Results for crystals that contain zinc: bulk modulus, Young's modulus, maximum zone-centre phonon frequency without LO shift and density

The table lists 12 crystals that contain zinc with their bulk modulus, Young's modulus, maximum zone-centre phonon frequency without LO shift and density. All values were calculated with PET-OMat-S in UPET.

| crystal | bulk modulus (GPa) | Young's modulus (GPa) | max. phonon at Γ, no LO shift (cm⁻¹) | density (g/cm³) |
|---|---|---|---|---|
| Ca2ZnGe3H2 (Pm) | 46.3 | 66.1 | 1242 | 4.26 |
| Li2MnZnO4 (P-6m2) | 101.4 | 97.3 | 574 | 3.89 |
| Zn4CdO5 (I-4m2) | 119.7 | 96.5 | 507 | 5.70 |
| VZnCu2S4 (I-4) | 76.9 | 64.0 | 393 | 4.11 |
| ZnPtP2 (R3m) | 88.4 | 27.6 | 329 | 6.78 |
| Zn2HgSeS2 (P3m1) | 56.6 | 63.7 | 306 | 5.59 |
| MgZn4Te4Se (Imm2) | 42.3 | 51.0 | 292 | 4.97 |
| Zn2Hg2TeS3 (P3m1) | 48.7 | 42.3 | 290 | 6.14 |
| ZnHg5Se5S (Pm) | 43.5 | 42.0 | 234 | 7.18 |
| ZnHgSe2 (P6_3mc) | 47.1 | 50.2 | 213 | 6.50 |
| Zn3HgTe3Se (R3m) | 41.0 | 48.1 | 185 | 5.97 |
| ZnIn3Pt2 (R3m) | 88.3 | 42.6 | 155 | 10.27 |

The highest maximum zone-centre phonon frequency without LO shift belongs to Ca2ZnGe3H2, at 1242 cm⁻¹. The lowest belongs to ZnIn3Pt2, at 155 cm⁻¹. In general, a higher density goes with a lower maximum zone-centre phonon frequency without LO shift. Compare ZnPtP2 with Zn3HgTe3Se. The density is 6.78 g/cm³ for ZnPtP2 and 5.97 g/cm³ for Zn3HgTe3Se. The maximum zone-centre phonon frequency without LO shift is 329 cm⁻¹ for ZnPtP2 and 185 cm⁻¹ for Zn3HgTe3Se, so it is higher for the crystal with the higher density.